For 8 films that contain silicon, the table reports the density of states near the Fermi level and work function. All entries come from PBE+SOC calculations that we run in GPAW. Before computing these values, we optimize the structures with PBE.

```
crystal	crystal structure	film	DOS within 0.2 eV of the Fermi level (states/eV per atom)	work function (eV)
Co2PtIrSi4(001)	–	9 Å, Pt at the surface	0.4	4.7
NbSiAs(100)	P4/nmm	8.8 Å	0.5	4.5
WMoSi4(100)	–	8 Å, Si at the surface	0.5	4.5
WMoSi2Ge2(100)	–	8 Å, Ge at the surface	0.6	4.4
ZrWSi2(010)	–	10 Å, Zr at the surface	0.7	3.5
Al2WMoSi2(100)	–	8 Å, Al at the surface	0.7	3.3
HfSi(001)	Pnma	7.9 Å	0.8	4.0
ZrTaW2Si4(010)	–	10 Å, Ta at the surface	0.9	4.1
```

Co2PtIrSi4(001) has the largest work function in the table (4.7 eV), and Al2WMoSi2(100) has the smallest work function (3.3 eV). The density of states near the Fermi level and the work function run in opposite directions: where the density of states near the Fermi level is higher, the work function is usually smaller. The trend does not hold for ZrTaW2Si4(010) and Al2WMoSi2(100). Although the density of states near the Fermi level of ZrTaW2Si4(010) is higher (0.9 states/eV per atom against 0.7 states/eV per atom), its work function is larger (4.1 eV against 3.3 eV). The 5 crystals that contain tungsten have a mean work function of 4.0 eV, and the remaining ones a mean work function of 4.4 eV.